# Work function and density of states near the Fermi level of sheets that contain titanium

For 6 sheets that contain titanium, the work function and density of states near the Fermi level were calculated with LDA using CP2K, and the results are collected in the table. Structural relaxation had been carried out earlier with PBE+D3(BJ), and the relaxed structures were used as given.

| crystal | form | work function (eV) | DOS within 0.2 eV of the Fermi level (states/eV per atom) |
|---|---|---|---|
| Ti5AlI2 | 2 layers | 3.911 | 1.0 |
| TiTe2 | 4 layers | 5.099 | 0.5 |
| TiBr3 | single layer | 5.292 | 0.8 |
| TiClO | 2 layers | 5.467 | 0.5 |
| TiSe2 | 4 layers | 5.510 | 0.3 |
| TiSnSe3S | single layer | 5.884 | 0.2 |

Ti5AlI2 gave the highest density of states near the Fermi level of all the crystals listed (1.0 states/eV per atom), and TiSnSe3S gave the lowest density of states near the Fermi level (0.2 states/eV per atom). Crystals with a larger work function mostly had a lower density of states near the Fermi level. Against this tendency, TiBr3 had a larger work function than TiTe2 (5.292 eV against 5.099 eV) but a density of states near the Fermi level that was higher (0.8 states/eV per atom against 0.5 states/eV per atom).